Elastic constant C11, elastic constant C44, lattice parameter a and density computed for crystals with the Heusler structure that contain tin

This table contains calculated values of elastic constant C11, elastic constant C44, lattice parameter a and density for 14 crystals with the Heusler structure that contain tin. The calculations used SevenNet-l3i5 and were carried out in SevenNet 0.13.0.

| crystal | C11 (GPa) | C44 (GPa) | a (Å) | density (g/cm³) |
|---|---|---|---|---|
| AuPt2Sn | 156.6 | 37.36 | 6.572 | 16.5 |
| Ni2AuSn | 138.5 | 37.87 | 6.195 | 12.1 |
| Cu2AuSn | 92.8 | 17.03 | 6.374 | 11.4 |
| FeRu2Sn | 256.5 | 79.23 | 6.181 | 10.6 |
| AgPd2Sn | 114.0 | 43.73 | 6.511 | 10.6 |
| Ni2PdSn | 126.5 | 55.71 | 6.098 | 10.0 |
| Cu2PdSn | 96.1 | 39.24 | 6.228 | 9.7 |
| Ni2AgSn | 125.6 | 48.41 | 6.199 | 9.6 |
| Ni2CuSn | 147.6 | 69.83 | 5.971 | 9.4 |
| CuAg2Sn | 80.0 | 23.26 | 6.623 | 9.1 |
| Cu2AgSn | 91.7 | 24.66 | 6.375 | 9.1 |
| MnNi2Sn | 129.6 | 69.19 | 6.049 | 8.7 |
| MnAg2Sn | 85.5 | 28.29 | 6.699 | 8.6 |
| MgNi2Sn | 123.3 | 49.78 | 6.159 | 7.4 |

Elastic constant C44 ranges from 17.03 GPa for Cu2AuSn to 79.23 GPa for FeRu2Sn. On the whole, lattice parameter a decreases as elastic constant C44 increases. Entries with a higher elastic constant C44 mostly show a smaller lattice parameter a. Compare AuPt2Sn (elastic constant C44 37.36 GPa, lattice parameter a 6.572 Å) with Cu2AuSn (elastic constant C44 17.03 GPa, lattice parameter a 6.374 Å). Here the crystal with the higher elastic constant C44 has the larger lattice parameter a. In the series Ni2CuSn 69.83 GPa, Ni2AgSn 48.41 GPa, Ni2AuSn 37.87 GPa, one element is replaced by the next one down its group at each step, and the elastic constant C44 falls at every step. The 6 crystals that contain nickel have a mean elastic constant C44 of 55.13 GPa. The others have a mean of 36.60 GPa.